# Crystals of space group P-43m that contain phosphorus: formation energy and lattice parameter a

Ran 6 crystals of space group P-43m that contain phosphorus in UPET 0.3.1 with PET-OMAD-S+D3(BJ). The table lists the resulting formation energy and lattice parameter a. Mean atomic mass was taken from the chemical formula. No calculation involved.

```
crystal	formation energy (eV/atom)	a (Å)	mean atomic mass (u)
AlB3P4	-0.2215	4.75	23
Al3GaP4	-0.4748	5.42	34
Al4AsP3	-0.4697	5.47	34
AlGa3P4	-0.4075	5.40	45
Al4As3P	-0.3931	5.57	45
NaSrIn3P4	-0.2411	6.18	64
```

Largest value of lattice parameter a is for NaSrIn3P4 (6.18 Å). Smallest is for AlB3P4 (4.75 Å). Lattice parameter a and mean atomic mass tend to rise together here. There are exceptions. Compare Al4AsP3 and AlGa3P4. Al4AsP3 has the larger lattice parameter a, 5.47 Å against 5.40 Å. But its mean atomic mass is lower, 34 u against 45 u.